The 16 crystals that contain chlorine in this table are compared by shear modulus and longitudinal speed of sound. The calculations used MACE-MPA-0 and were run in MACE.

```
crystal,structure,shear modulus (GPa),longitudinal speed of sound (km/s)
Cs2WCl6,Fm-3m,3.71,1.7
Cs2HfCl6,Fm-3m,3.72,1.8
Cs2BrCl,P4/mmm,6.30,2.4
Mg2PCl,R3m,8.59,4.7
CsTaCl3,P6_3/mmc,9.35,2.5
Cu2BiCl,R3m,11.48,3.0
CsGaCl3,cubic perovskite,12.67,3.7
CaCdAsCl,P-6m2,12.88,4.0
CsCdCl3,cubic perovskite,13.37,3.4
La2Br3Cl3,P-3,15.17,3.3
LaYCl6,P-3,15.43,3.9
Na2ClF,P4/mmm,17.08,4.8
In2PCl,Pmn2_1,18.94,3.7
Li6MnCl8,Fm-3m,19.13,5.2
Li2MnCl4,I4/mmm,21.22,5.0
Ca2ZnCl2O2,I4/mmm,29.00,5.4
```

Crystals with a higher shear modulus tend to have a higher longitudinal speed of sound. La2Br3Cl3 and Mg2PCl run against this tendency. Although the shear modulus of La2Br3Cl3 is higher, 15.17 GPa as against 8.59 GPa, its longitudinal speed of sound (3.3 km/s) is lower than that of Mg2PCl (4.7 km/s). Among the 6 crystals that contain caesium, the shear modulus averages 8.19 GPa, and among the others it averages 16.89 GPa.